Calculated density and volume per atom for crystals of space group P3m1

Each row is one of 13 crystals of space group P3m1, and the columns give the density and volume per atom. The numbers are calculated, using MACE-MPA-0 as implemented in MACE 0.3.16.

```json
[
  {"crystal": "Sn5C", "density (g/cm³)": 5.814, "volume per atom (Å³)": 28.83},
  {"crystal": "Ga2SbP", "density (g/cm³)": 4.756, "volume per atom (Å³)": 25.50},
  {"crystal": "Mg3ZnSe2S2", "density (g/cm³)": 3.069, "volume per atom (Å³)": 24.38},
  {"crystal": "Ge3Sn2C3", "density (g/cm³)": 5.884, "volume per atom (Å³)": 17.33},
  {"crystal": "NbWMo", "density (g/cm³)": 12.437, "volume per atom (Å³)": 16.59},
  {"crystal": "ZrNb3Al2C2", "density (g/cm³)": 6.053, "volume per atom (Å³)": 15.36},
  {"crystal": "Mg2Zn3Cd3O8", "density (g/cm³)": 5.272, "volume per atom (Å³)": 13.98},
  {"crystal": "NbRuN2", "density (g/cm³)": 7.435, "volume per atom (Å³)": 12.39},
  {"crystal": "Hf3Mo3CN5", "density (g/cm³)": 11.236, "volume per atom (Å³)": 11.15},
  {"crystal": "Si5GeC6", "density (g/cm³)": 3.644, "volume per atom (Å³)": 10.83},
  {"crystal": "ZrHfTiO6", "density (g/cm³)": 7.211, "volume per atom (Å³)": 10.58},
  {"crystal": "NbAlW3N5", "density (g/cm³)": 12.421, "volume per atom (Å³)": 9.91},
  {"crystal": "Al5BN6", "density (g/cm³)": 3.208, "volume per atom (Å³)": 9.91}
]
```

The 4 crystals that contain nitrogen have a mean volume per atom of 10.84 Å³. For the rest, the mean is 18.15 Å³. Knowing the volume per atom of a crystal here doesn't let you guess its density. There is no clear pattern between them. The rule to keep in mind is simple: density equals mean atomic mass over volume per atom. If the mass is in u and the volume in Å³, a factor of 1.6605 converts the result to g/cm³.